Maximum shift of a host atom, outward shift of the neighbours and defect formation energy for a set of oxygen vacancies

Using MACE 0.3.16 and MACE-MPA-0+D3(BJ), we calculated the maximum shift of a host atom, outward shift of the neighbours and defect formation energy of 10 oxygen vacancies, and the table that follows lists them for each crystal.

```
crystal	crystal structure	defect	max. shift of a host atom (Å)	mean outward shift of neighbours (Å)	defect formation energy (eV)
LiHO	–	O vacancy, sheet, cell of 23 atoms	1.060	-1.06	4.736
MgZn3O4	Pmm2	O vacancy (next to 1 Mg and 3 Zn), −1% biaxial strain in the (001) plane, cell of 31 atoms	0.319	-0.23	4.739
SiO2	C2	O vacancy (site 3 of 5), cell of 23 atoms	0.486	-0.22	6.158
Zn3CdO4	P3m1	O vacancy (site 4 of 4), cell of 31 atoms	0.360	-0.14	4.466
Mg2ZnCdO4	Cm	O vacancy (site 6 of 8), cell of 31 atoms	0.715	0.00	5.347
ThSeO	P4/nmm	O vacancy, cell of 23 atoms	0.064	0.06	6.663
ZrHf3O8	Amm2	O vacancy (site 5 of 6), cell of 23 atoms	0.201	0.08	5.898
LuScTa2O8	P2	O vacancy (next to 1 Lu, 1 Sc and 1 Ta), cell of 23 atoms	0.133	0.10	6.866
LaYAl2O6	R32	O vacancy (6-fold site), cell of 39 atoms	0.314	0.12	6.525
Mg2NbAlO6	R3	O vacancy (site 2 of 2), cell of 39 atoms	0.181	0.14	5.573
```

The defect formation energy ranges from 4.466 eV for the O vacancy in Zn3CdO4 up to 6.866 eV for the O vacancy in LuScTa2O8. There is a general tendency in the table for the defect formation energy to decrease as the maximum shift of a host atom increases. You can see an exception in the O vacancy in SiO2 and the O vacancy in MgZn3O4: the O vacancy in SiO2 has the larger maximum shift of a host atom of the two, 0.486 Å compared with 0.319 Å, and still its defect formation energy (6.158 eV) is higher than that of the O vacancy in MgZn3O4 (4.739 eV). The O vacancy in MgZn3O4 and the O vacancy in LaYAl2O6 have nearly equal maximum shifts of a host atom, 0.319 Å and 0.314 Å, yet quite different defect formation energies, 4.739 eV and 6.525 eV. Averaged over the 3 crystals that contain zinc, the defect formation energy comes to 4.851 eV, compared with 6.060 eV for the rest of the table.